The table below lists the maximum atomic spin moments of 12 crystals that contain aluminium, calculated with AM05 in VASP 6.6.1. Before these calculations, all structures had already been relaxed with PBE. The mean atomic mass needed no calculation beyond the formula.

```
crystal,structure,mean atomic mass (u),max. spin moment of an atom (μB)
Al2CoRh,P4/mmm,54.0,0.226
RbAlCuN2,P-4m2,40.8,0.235
Al3CoCuRu,Amm2,50.7,0.303
Al2CoNi,P4/mmm,42.9,0.445
Al2CoPt,P4/mmm,77.0,0.735
YTiAl2O6,Imm2,28.7,0.907
AlInCo2Cu2,P-6m2,64.5,1.024
TiAl2Pt,Heusler,74.2,1.277
Mn3AlC,Pm-3m,40.8,1.356
Mn6AlGaC2,Fm-3m,45.0,1.386
Mn6AlAuC2,P4/mmm,57.8,3.102
AlFeBi2O6,R3,59.7,3.943
```

AlFeBi2O6 came out with the largest maximum atomic spin moment, 3.943 μB, while Al2CoRh had the smallest maximum atomic spin moment, 0.226 μB. In this table, the maximum atomic spin moment and the mean atomic mass showed no clear relation to each other. Some of these crystals exist only on paper, and calculations of this kind do not tell whether they can be made.